### Transverse speed of sound, Poisson's ratio and estimated Vickers hardness of crystals that contain silicon

For 17 crystals that contain silicon, we calculated the transverse speed of sound, Poisson's ratio and estimated Vickers hardness with PET-OMAD-S in UPET 0.3.1, and the results are collected in the table below.

```
crystal             transverse speed of sound (km/s)  Poisson's ratio  estimated Vickers hardness (GPa)
Si4SnC5 (I-4m2)                                  5.9            0.199                              22.3
Si7C (P-4m2)                                     4.9            0.263                               8.9
SiGe3 (P-4m2)                                    3.0            0.247                               6.5
Si2Ge3C (P3m1)                                   3.4            0.264                               7.7
Si9C (Imm2)                                      4.9            0.250                               9.0
Si4GeSn3 (P-43m)                                 2.7            0.278                               4.8
Si13Ge (R3)                                      4.4            0.258                               7.5
Si5Ge4Sn3C4 (P3m1)                               3.1            0.290                               7.1
Si5Ge4Sn (R3m)                                   3.0            0.279                               5.6
Si6GeC7 (R3m)                                    6.8            0.180                              25.6
Si2Ge3SnN8 (Pm)                                  4.0            0.298                              11.5
SiGe (wurtzite)                                  3.5            0.246                               7.1
Si8GeSn (R3m)                                    3.6            0.275                               6.2
Si4Ge5Sn (Imm2)                                  2.9            0.269                               5.8
Si3Ge9Sn4 (P3m1)                                 2.5            0.276                               4.6
Si2GeSn3 (I-4m2)                                 2.3            0.303                               3.8
Si3Ge3Sn2 (Pm)                                   2.6            0.282                               4.8
```

Among the crystals listed, the highest Poisson's ratio is found for Si2GeSn3, at 0.303, while Si6GeC7 has the lowest, at 0.180. Across the table, transverse speed of sound and Poisson's ratio broadly move in opposite directions. For Si2Ge3SnN8 and Si4Ge5Sn, the trend does not hold: the transverse speed of sound is 4.0 km/s for Si2Ge3SnN8 and 2.9 km/s for Si4Ge5Sn, whereas the Poisson's ratio is 0.298 and 0.269, respectively, so the Poisson's ratio of Si2Ge3SnN8 is higher. Of the crystals in the table, 6 contain carbon. Their mean Poisson's ratio is 0.241, whereas that of the others is 0.274.